**Crystals of 5 elements: volume per atom and band gap**

The table below gives calculated volume per atom and band gap for 12 crystals of 5 elements, obtained with PBE as implemented in VASP. Mean atomic mass depends only on the formula, so it is listed as given rather than computed.

| crystal | volume per atom (Å³) | mean atomic mass (u) | band gap (eV) |
|---|---|---|---|
| AlGaIn2SbAs3 (R3m) | 28.3 | 84 | 0.000 |
| BaLiPrTeO6 (F-43m) | 13.0 | 51 | 0.000 |
| Ga2Tl2SbAsP2 (Pmm2) | 27.5 | 101 | 0.000 |
| SrNbTlWO6 (F-43m) | 13.2 | 66 | 0.000 |
| Ta2Nb2TeC2S (Pmn2_1) | 15.0 | 91 | 0.000 |
| Ga3InBi2SbP (Cm) | 30.6 | 112 | 0.000 |
| Al4Co2NiCuRu4 (C2/m) | 12.8 | 63 | 0.000 |
| Sn3Pb3TeSe2S3 (Cm) | 28.4 | 113 | 0.331 |
| HfSi2Ge2SnN8 (Pm) | 13.3 | 44 | 1.681 |
| HfSi3GeSnN8 (Pm) | 12.9 | 40 | 1.974 |
| LaHfAlPbO6 (F-43m) | 12.6 | 65 | 3.158 |
| BaSr2Hf4PbO12 (P4/mmm) | 14.3 | 71 | 3.473 |

In most cases, the entries with a larger volume per atom are also those with a higher mean atomic mass. One counter-example is HfSi2Ge2SnN8, whose volume per atom of 13.3 Å³ is larger than the 12.6 Å³ of LaHfAlPbO6. Even so, its mean atomic mass is lower, at 44 u compared with 65 u.

The values of volume per atom span from 12.6 Å³ (LaHfAlPbO6) up to 30.6 Å³ (Ga3InBi2SbP). Splitting the table, the 3 crystals that contain gallium average 28.8 Å³ in volume per atom, and the remainder 15.1 Å³.